Calculations with LAK in VASP 6.6.1 provided the gap between filled and empty levels and maximum atomic spin moment for the 8 point defects in crystals that contain silicon in the following table. All calculations use structures relaxed beforehand with PBE.

| crystal | crystal structure | defect | gap between filled and empty levels (eV) | max. spin moment of an atom (μB) |
|---|---|---|---|---|
| TiSiC2 | P3m1 | C vacancy (site 1 of 8), cell of 47 atoms | 0.00 | 0.302 |
| Mg2SiGeO6 | R3 | In-doped, cell of 40 atoms | 0.00 | 0.102 |
| Si2GeO6 | C2 | Sb-doped, cell of 36 atoms | 1.52 | 0.228 |
| ZrHfSi2O8 | I-4m2 | 16.7% B | 0.35 | 0.202 |
| SiO2 | C2 | H-doped, cell of 24 atoms | 1.64 | 0.215 |
| Si3N4 | P6_3/m | C-doped, cell of 28 atoms | 1.53 | 0.398 |
| TiSiO4 | C2 | 12.5% F | 0.00 | 0.484 |
| Si3Ge2 | Cm | Ge vacancy (next to 4 Si), cell of 29 atoms | 0.00 | 0.205 |

Although the gap between filled and empty levels of Sb-doped Si2GeO6 (1.52 eV) is close to that of C-doped Si3N4 (1.53 eV), their maximum atomic spin moment differs clearly, at 0.228 μB and 0.398 μB. Sorting the entries by gap between filled and empty levels gives no recognizable pattern in the maximum atomic spin moment.